# Elastic constant C44, Poisson's ratio and bulk modulus calculated for crystals of space group P4/mmm that contain carbon

The elastic constant C44, Poisson's ratio and bulk modulus shown here were obtained from PBE calculations in the unnamed code for 13 crystals of space group P4/mmm that contain carbon. No calculation was needed for the mean atomic mass, as it was obtained from the formula of each crystal.

| crystal | mean atomic mass (u) | C44 (GPa) | Poisson's ratio | bulk modulus (GPa) |
|---|---|---|---|---|
| Cd2AgCCl | 76.0 | 17.1 | 0.3522 | 72.34 |
| W2SiC | 101.9 | 36.7 | 0.3585 | 244.40 |
| V2SiC | 35.5 | 51.8 | 0.2956 | 187.96 |
| Hf2SiC | 99.3 | 69.1 | 0.2430 | 154.52 |
| Nb2SiC | 56.5 | 74.2 | 0.2635 | 196.46 |
| Ta2SiC | 100.5 | 77.8 | 0.2689 | 211.88 |
| TiAlC2 | 24.7 | 87.1 | 0.2813 | 214.27 |
| ZrHfC2 | 73.4 | 161.4 | 0.2008 | 228.73 |
| HfWC2 | 96.6 | 176.2 | 0.2263 | 297.07 |
| Hf2CN | 95.7 | 176.9 | 0.1989 | 250.88 |
| TiWC2 | 63.9 | 184.2 | 0.2196 | 317.35 |
| TiNbC2 | 41.2 | 185.4 | 0.2013 | 278.47 |
| TiTaC2 | 63.2 | 191.3 | 0.2003 | 290.65 |

TiTaC2 had the highest elastic constant C44 of all the crystals, 191.3 GPa, whereas the elastic constant C44 of Cd2AgCCl was the lowest, 17.1 GPa. I found that a higher elastic constant C44 usually went together with a lower Poisson's ratio. TiAlC2 and Hf2SiC went against this. With 87.1 GPa, TiAlC2 had a higher elastic constant C44 than Hf2SiC, which had 69.1 GPa. Even so, the Poisson's ratio of TiAlC2, 0.2813, was higher than that of Hf2SiC, 0.2430. TiWC2 and ZrHfC2 likewise went against the tendency. In our results TiWC2 showed the higher elastic constant C44 (184.2 GPa versus 161.4 GPa) together with a higher Poisson's ratio (0.2196 versus 0.2008). The elastic constant C44 increased steadily along the series V2SiC 51.8 GPa, Nb2SiC 74.2 GPa, Ta2SiC 77.8 GPa, in which one element moved down its group.